**Computed values of minimum direct gap and mean nearest-neighbour distance for crystals of space group P3m1 that contain sulfur**

The following table contains minimum direct gap and mean nearest-neighbour distance for 10 crystals of space group P3m1 that contain sulfur. The values were calculated with Quantum ESPRESSO at the PBEsol level. Whether each of these crystals can actually be made is not shown by such calculations, and some are known only on paper.

| crystal | minimum direct gap (eV) | mean nearest-neighbour distance (Å) |
|---|---|---|
| CuSbS2 | 0.4 | 2.337 |
| BaBeS2 | 2.0 | 2.322 |
| BeSnSeS | 1.1 | 2.361 |
| MgBeHgS3 | 1.0 | 2.292 |
| Zn4S3O | 0.7 | 2.182 |
| ZnCd3S4 | 1.1 | 2.447 |
| LiScS2 | 2.5 | 2.427 |
| Mg3Zn2CdS6 | 1.9 | 2.388 |
| MgGeSnS3 | 0.3 | 2.683 |
| Zn3TeS2 | 0.2 | 2.362 |

The mean nearest-neighbour distance ranges from 2.182 Å for Zn4S3O to 2.683 Å for MgGeSnS3. No systematic connection is found between the mean nearest-neighbour distance and the minimum direct gap of the crystals listed. Although CuSbS2 and BaBeS2 have almost equal mean nearest-neighbour distances, 2.337 Å and 2.322 Å, their minimum direct gaps are clearly different, at 0.4 eV and 2.0 eV.